**Transverse speed of sound and lattice parameter a of crystals with the rock-salt structure that contain phosphorus**

The table lists 7 crystals with the rock-salt structure that contain phosphorus. For each, it gives the transverse speed of sound and lattice parameter a. All values were calculated with r2SCAN in the unnamed code.

| crystal | transverse speed of sound (km/s) | a (Å) |
|---|---|---|
| TiP | 4.64 | 4.983 |
| AlP | 4.28 | 5.047 |
| NbP | 3.75 | 5.066 |
| ScP | 4.58 | 5.318 |
| InP | 2.70 | 5.493 |
| SnP | 2.63 | 5.553 |
| LaP | 3.08 | 6.071 |

TiP has the highest transverse speed of sound in the table, at 4.64 km/s. SnP has the lowest, at 2.63 km/s. Compare the transverse speed of sound with the lattice parameter a. Crystals with a higher transverse speed of sound mostly have a smaller lattice parameter a. This is a tendency, not a rule. Not every pair fits. ScP has the higher transverse speed of sound, 4.58 km/s compared with 4.28 km/s for AlP. Its lattice parameter a, 5.318 Å, is larger than the 5.047 Å of AlP.